### Results for crystals that contain silicon: formation energy and volume per atom

For this sheet I ran RPBE calculations in the unnamed code on 10 crystals that contain silicon. The table gives the resulting formation energy and volume per atom.

<table>
<tr><th>crystal</th><th>formation energy (eV/atom)</th><th>volume per atom (Å³)</th></tr>
<tr><td>TiSi2 (fluorite)</td><td>0.17</td><td>17.96</td></tr>
<tr><td>SnSiO4 (Cmmm)</td><td>-1.76</td><td>10.42</td></tr>
<tr><td>CoSi2 (fluorite)</td><td>-0.42</td><td>13.05</td></tr>
<tr><td>Ir4SiGe (P-6m2)</td><td>-0.13</td><td>14.51</td></tr>
<tr><td>NiRu3Si8 (Pm-3m)</td><td>-0.28</td><td>14.95</td></tr>
<tr><td>WSiO4 (Cmmm)</td><td>-1.94</td><td>9.75</td></tr>
<tr><td>Ti3Co3SiGe2 (P-6)</td><td>-0.62</td><td>13.82</td></tr>
<tr><td>Ta3Co3SiGe2 (P-6)</td><td>-0.39</td><td>14.21</td></tr>
<tr><td>Ni3RuSi8 (Pm-3m)</td><td>-0.34</td><td>14.06</td></tr>
<tr><td>RuSi2 (fluorite)</td><td>-0.22</td><td>15.47</td></tr>
</table>

Crystals with a higher formation energy mostly have a larger volume per atom as well. The tendency does not hold for CoSi2 and Ti3Co3SiGe2: although the formation energy of CoSi2 (-0.42 eV/atom) is higher than that of Ti3Co3SiGe2 (-0.62 eV/atom), the volume per atom of CoSi2 (13.05 Å³) is smaller than that of Ti3Co3SiGe2 (13.82 Å³). The volume per atom ranges from 9.75 Å³ for WSiO4 up to 17.96 Å³ for TiSi2.

The densities here are probably slightly too low, since RPBE usually gives volumes slightly larger than measured.